### Table of crystals of three elements with their elastic constant C33, transverse speed of sound and elastic constant C13

Calculations with optB88-vdW, run in CP2K, provide the elastic constant C33, transverse speed of sound and elastic constant C13 of the 14 crystals of three elements in the table below.

| crystal | structure | C33 (GPa) | transverse speed of sound (km/s) | C13 (GPa) |
|---|---|---|---|---|
| CdPbAs2 | I-42d | 55.87 | 1.65 | 34.07 |
| CsBiS2 | R-3m | 73.00 | 2.04 | 28.97 |
| LiAgCl2 | R3m | 47.90 | 1.11 | 24.28 |
| HfTiC2 | P4/mmm | 510.10 | 4.45 | 104.89 |
| InCuTe2 | I-42d | 57.45 | 1.76 | 35.57 |
| K2PtH4 | I4/mmm | 37.79 | 1.57 | 12.73 |
| SrCa2As2 | P-3m1 | 48.09 | 2.54 | 27.12 |
| ZrSiTe | P4/nmm | 40.33 | 2.56 | 27.18 |
| Rb2PtH4 | I4/mmm | 33.75 | 1.36 | 12.34 |
| CsLaTe2 | R-3m | 47.03 | 1.76 | 18.96 |
| LaTlS2 | R-3m | 63.49 | 2.01 | 30.50 |
| KZnBi | P4/nmm | 32.07 | 1.33 | 14.17 |
| HfVN2 | P-6m2 | 593.63 | 3.73 | 143.36 |
| Al3As2P | I-4m2 | 112.59 | 3.72 | 52.12 |

The elastic constant C13 and the transverse speed of sound tend to rise together: a higher elastic constant C13 usually comes with a higher transverse speed of sound. The tendency does not hold for CdPbAs2 and SrCa2As2. Although CdPbAs2 has a higher elastic constant C13 (34.07 GPa against 27.12 GPa), its transverse speed of sound is lower than that of SrCa2As2 (1.65 km/s against 2.54 km/s).